Calculated with r2SCAN in the unnamed plane-wave code, the gap between filled and empty levels and maximum atomic spin moment of 10 point defects in crystals that contain bismuth are summarized in the following table. For the geometries, we relied on an earlier relaxation with PBEsol.

\begin{tabular}{lrrrr}
\hline
crystal & crystal structure & defect & gap between filled and empty levels (eV) & max. spin moment of an atom (μB) \\
\hline
La2TiBiO6 & R3 & Zr-doped, cell of 40 atoms & 1.00 & 0.111 \\
ScFeBi2O6 & R3 & Mn-doped, cell of 40 atoms & 0.94 & 3.853 \\
MnBi2Se4 & C2/m & Se vacancy (site 3 of 4), cell of 27 atoms & 0.55 & 4.282 \\
Li7BiO6 & R3 & Cl-doped, cell of 28 atoms & 0.30 & 0.172 \\
InBiC3N6 & R3c & Sn-doped, cell of 44 atoms & 0.27 & 0.175 \\
CaCdBi4O12 & Pm & Bi vacancy (site 1 of 2), cell of 35 atoms & 0.13 & 0.724 \\
TiNiBi2S6 & R3 & Ge-doped, cell of 40 atoms & 0.04 & 1.344 \\
AgMo2BiO8 & I-4 & Cu interstitial, cell of 25 atoms & 0.00 & 0.145 \\
GeBi2Te4 & – & Cd-doped, sheet, cell of 28 atoms & 0.00 & 0.076 \\
LaFeBi2O6 & R3 & Bi vacancy (3-fold site), cell of 29 atoms & 0.00 & 3.886 \\
\hline
\end{tabular}

Comparing the gap between filled and empty levels with the maximum atomic spin moment across the table reveals no clear trend. At 4.282 μB, the maximum atomic spin moment of the Se vacancy in MnBi2Se4 is the largest in the table. That of Cd-doped GeBi2Te4, 0.076 μB, is the smallest.